### Crystals of space group P1 that contain selenium compared by formation energy and band gap

We calculate the formation energy and band gap of 11 crystals of space group P1 that contain selenium. We use r2SCAN and run the calculations in GPAW. The table below shows the results.

\begin{tabular}{lrr}
\hline
crystal & formation energy (eV/atom) & band gap (eV) \\
\hline
In2CdSeS3 & -0.78 & 1.782 \\
Na4Mg2SeS3 & -1.32 & 3.150 \\
Zn12Te10SeS & -0.62 & 1.696 \\
Mg2InCuSe4 & -0.97 & 0.316 \\
ZnCd6HgSe8 & -0.70 & 0.887 \\
Mg3Zn2Cd5Se4S6 & -1.05 & 1.818 \\
CdPb3Te2SeS & -0.55 & 0.809 \\
Cd4TeSe2S & -0.71 & 1.036 \\
Li4Mg2Sn2SeS7 & -1.22 & 2.907 \\
MgZnCd2Se4 & -0.94 & 1.552 \\
ZnCu2SnSe3S & -0.50 & 0.203 \\
\hline
\end{tabular}

As a rule, a higher formation energy comes with a smaller band gap. The rule is a tendency, not a law. An exception is Zn12Te10SeS against Mg2InCuSe4: Zn12Te10SeS has the higher formation energy of the two (−0.62 eV/atom against −0.97 eV/atom), yet its band gap of 1.696 eV is larger than that of Mg2InCuSe4 (0.316 eV).

Keep in mind that calculations of this kind cannot tell us whether every crystal here can be made. Some are only known on paper.